## Calculated ionisation energy, band gap and electron affinity for films that contain tin

Below you'll find ionisation energy, band gap and electron affinity of 7 films that contain tin, as calculated with PBEsol in Quantum ESPRESSO 7.5.

```
crystal,crystal structure,film,ionisation energy (eV),band gap (eV),electron affinity (eV)
SnSiO4(010),–,"9 Å, O at the surface",7.808,1.995,5.81
SnO2(0001),P3_121,8.3 Å,7.393,1.785,5.61
TiSnO4(010),Cmmm,10.0 Å,7.185,1.611,5.57
SrSnS2(110),–,"8 Å, Sn at the surface",5.246,0.975,4.27
SiSn(0001),P-6m2,"7.0 Å, H-capped",4.485,0.460,4.02
Si7Sn(010),Cmm2,"14.3 Å, H-capped",4.307,0.299,4.01
Mg2Sn(111),antifluorite,3.9 Å,3.694,0.374,3.32
```

The largest band gap in the table belongs to SnSiO4(010) at 1.995 eV, and the smallest to Si7Sn(010) at 0.299 eV. There is a tendency for electron affinity and band gap to rise together: where the electron affinity is larger, the band gap is usually larger too.

Compare Si7Sn(010) with Mg2Sn(111): Si7Sn(010) has the larger electron affinity, 4.01 eV against 3.32 eV, while its band gap of 0.299 eV is smaller than the 0.374 eV of Mg2Sn(111). Splitting the table, the 3 crystals that contain oxygen average 1.797 eV in band gap, and the others 0.527 eV.